Calculated values of density of states near the Fermi level and Fermi velocity are tabulated for 8 crystals of space group P-3m1. The method is PBE and the program CP2K. The crystal structures had previously been relaxed with PBEsol. Unlike the other columns, the mean atomic mass comes directly from the formula.

\begin{tabular}{lrrr}
\hline
crystal & mean atomic mass (u) & DOS within 0.2 eV of the Fermi level (states/eV per atom) & mean Fermi velocity (×10⁵ m/s) \\
\hline
ZnNiSn2 & 90.37 & 0.4 & 8.87 \\
WMoN2 & 76.95 & 0.4 & 7.45 \\
TaMoN2 & 76.23 & 0.4 & 6.12 \\
LiTiO2 & 21.70 & 0.3 & 4.38 \\
LiTiS2 & 29.73 & 0.5 & 3.82 \\
LiTiSe2 & 53.19 & 0.6 & 3.45 \\
LiTiTe2 & 77.50 & 0.5 & 2.92 \\
CrNiP2 & 43.16 & 0.5 & 2.76 \\
\hline
\end{tabular}

At 8.87 ×10⁵ m/s, the Fermi velocity of ZnNiSn2 is the highest in the table. That of CrNiP2, 2.76 ×10⁵ m/s, is the lowest. On the whole, the density of states near the Fermi level is lower where the Fermi velocity is higher. The tendency does not hold for ZnNiSn2 and LiTiO2. Although ZnNiSn2 has the higher Fermi velocity of the two (8.87 ×10⁵ m/s, 4.38 ×10⁵ m/s), its density of states near the Fermi level of 0.4 states/eV per atom is higher than the 0.3 states/eV per atom of LiTiO2. Along LiTiO2 4.38 ×10⁵ m/s, LiTiS2 3.82 ×10⁵ m/s, LiTiSe2 3.45 ×10⁵ m/s, LiTiTe2 2.92 ×10⁵ m/s, where one element moves down its group, the Fermi velocity falls throughout.